Effective hole masses computed for crystals that contain zirconium

We calculated the effective hole masses of 8 crystals that contain zirconium with LDA, using the unnamed plane-wave code. The results are listed below. Unlike the other columns, the mean atomic mass is fixed by the formula alone. Calculations of this kind do not show whether all of these crystals can be made. Some of them exist only on paper.

```
crystal,hole mass (mₑ),mean atomic mass (u)
ZrPI (P3m1),0.746,83.03
Zr2SN2 (P6_3/mmc),0.449,48.50
SrCaZrTiO6 (P-42c),1.100,36.28
LaZrAlPbO6 (F-43m),0.823,56.03
SrSc2ZrO6 (R32),0.842,36.48
BaZrTi2O7 (Imma),0.745,39.66
ZrSiC2 (P6_3mc),0.182,35.83
Zr3HfO8 (P4/mmm),0.745,48.35
```

Of all entries, SrCaZrTiO6 has the largest effective hole mass (1.100 mₑ) and ZrSiC2 the smallest effective hole mass (0.182 mₑ). Sorting the rows by mean atomic mass leaves the effective hole mass without any recognisable pattern. For the 5 entries that contain oxygen, the mean effective hole mass comes to 0.851 mₑ. The other entries average 0.459 mₑ.